**Table of distance to the site's neighbours, change in volume per atom and substitution energy: tin-doped crystals that contain arsenic**

Calculations with PBEsol in the unnamed plane-wave code give the distance to the site's neighbours, change in volume per atom and substitution energy of the 12 tin-doped crystals that contain arsenic collected in the table.

```
crystal      crystal structure                      defect  mean distance to neighbours (Å)  change in volume (%)  substitution energy (eV)
CdGeAs2                  I-42d  Sn-doped, cell of 32 atoms                             2.60                  1.44                     -0.06
As                        R-3m  Sn-doped, cell of 32 atoms                             2.69                  0.56                      0.02
GaInAs2                    R3m  Sn-doped, cell of 28 atoms                             2.68                  2.44                      0.87
Al2Ga4Sb5As               P3m1  Sn-doped, cell of 48 atoms                             2.62                 -0.01                      0.88
AlGa2SbAs2                P3m1  Sn-doped, cell of 24 atoms                             2.72                  2.81                      1.10
Al4Ga4As5P3                 Pm  Sn-doped, cell of 32 atoms                             2.59                  1.89                      1.30
Zn2CuAs2O8                 P-1  Sn-doped, cell of 26 atoms                             1.98                  1.17                      1.31
Ga3InAs4                   R3m  Sn-doped, cell of 48 atoms                             2.59                  0.97                      1.34
Ga3In2AsN4                  P1  Sn-doped, cell of 30 atoms                             2.13                  2.57                      1.56
Ga5AsP4                     Cm  Sn-doped, cell of 30 atoms                             2.54                  1.99                      1.74
Al4Ga4As3P5                 Cm  Sn-doped, cell of 32 atoms                             2.58                  2.27                      2.29
AlAsN2O                     Cc  Sn-doped, cell of 30 atoms                             2.12                  3.24                      5.11
```

The substitution energy ranges from -0.06 eV for Sn-doped CdGeAs2 to 5.11 eV for Sn-doped AlAsN2O. On the whole, the distance to the site's neighbours is smaller where the substitution energy is higher, though the tendency is not without exceptions. An exception is Sn-doped AlGa2SbAs2: its substitution energy is higher than that of Sn-doped CdGeAs2 (1.10 eV against -0.06 eV), yet its distance to the site's neighbours is larger (2.72 Å against 2.60 Å). With a substitution energy of 1.30 eV, Sn-doped Al4Ga4As5P3 is very close to Sn-doped Zn2CuAs2O8, at 1.31 eV. The distance to the site's neighbours is another matter: 2.59 Å for Sn-doped Al4Ga4As5P3, 1.98 Å for Sn-doped Zn2CuAs2O8. The defect energies are for neutral defects, with atoms exchanged with the pure elements.